**On the volume per atom and maximum zone-centre phonon frequency without LO shift of crystals that contain nickel**

The volume per atom and maximum zone-centre phonon frequency without LO shift of 11 crystals that contain nickel were calculated with EAM by means of LAMMPS. The values are reported in the table below.

| crystal | structure | volume per atom (Å³) | max. phonon at Γ, no LO shift (cm⁻¹) |
|---|---|---|---|
| NiAgW2 | Pmmm | 15.9 | 195.1 |
| NiPd | WC type | 13.3 | 248.1 |
| FeNiPdPt | Pmmm | 12.9 | 253.9 |
| Ni3Pd | P-6m2 | 12.1 | 286.7 |
| TiNi9Mo2 | R3m | 12.0 | 347.4 |
| CoNi3Pt2 | Cm | 11.9 | 280.8 |
| CoNi2Cu4 | Imm2 | 11.4 | 293.7 |
| CoNiCu2 | Cmmm | 11.4 | 306.4 |
| Co2NiCu2 | Imm2 | 11.3 | 289.4 |
| Fe2Ni5Pt | Pmmm | 11.3 | 303.8 |
| FeNi4 | C2/m | 10.6 | 404.2 |

At one end of the range lies NiAgW2, with a volume per atom of 15.9 Å³, and at the other end lies FeNi4, with a volume per atom of 10.6 Å³. As a rule, though not without exceptions, the crystals with the larger volumes per atom are those with the lower maximum zone-centre phonon frequencies without LO shift. Comparison of TiNi9Mo2 with Co2NiCu2 shows a departure from this pattern. The volume per atom of TiNi9Mo2 is larger (12.0 Å³ compared with 11.3 Å³), whereas its maximum zone-centre phonon frequency without LO shift is higher (347.4 cm⁻¹ compared with 289.4 cm⁻¹).